Maximum gap near the Fermi level and distance to the site's neighbours for a set of point defects in crystals that contain silicon

The table below lists 13 point defects in crystals that contain silicon with their maximum gap near the Fermi level and distance to the site's neighbours, all calculated with r2SCAN in VASP.

```
crystal	crystal structure	defect	max. gap near the Fermi level (eV)	mean distance to neighbours (Å)
SiO2	P4_2/mnm	Ge-doped, cell of 24 atoms	5.426	1.86
Si3Ge5Sn2	Cm	Sb-doped, cell of 30 atoms	0.298	2.66
Si3N4	P6_3/m	12.5% C	2.601	1.84
Si	diamond	6.25% Sb	0.401	2.55
SiC	wurtzite	H-doped, cell of 48 atoms	1.322	2.10
Si3Ge2	Imm2	Ga-doped, cell of 30 atoms	0.398	2.41
SiN2	Pa-3	Ge-doped, cell of 24 atoms	4.896	1.97
Si4Ge	R3m	As-doped, cell of 30 atoms	0.609	2.42
Si3GeO8	C2	Sn-doped, cell of 24 atoms	4.664	1.92
Si4SnC5	R3m	6.25% P	0.782	1.87
YNbSi2O8	I-4m2	25% Ga	2.714	1.81
Si4Ge3	Cm	12.5% P	0.493	2.37
ZrSiC2	P6_3mc	6.25% N	1.127	2.02
```

The largest distance to the site's neighbours in the table belongs to Sb-doped Si3Ge5Sn2 (2.66 Å), and the smallest to YNbSi2O8 with 25% Ga (1.81 Å). Crystals with a larger maximum gap near the Fermi level tend to have a smaller distance to the site's neighbours, though not in every case.

The trend does not hold for Ge-doped SiN2 and Si3N4 with 12.5% C. The maximum gap near the Fermi level is 4.896 eV for Ge-doped SiN2 and 2.601 eV for Si3N4 with 12.5% C, while the distance to the site's neighbours is 1.97 Å for Ge-doped SiN2, which is larger than the 1.84 Å of Si3N4 with 12.5% C. If we take only the 3 crystals that contain oxygen, the mean distance to the site's neighbours is 1.86 Å. For the rest it is 2.22 Å.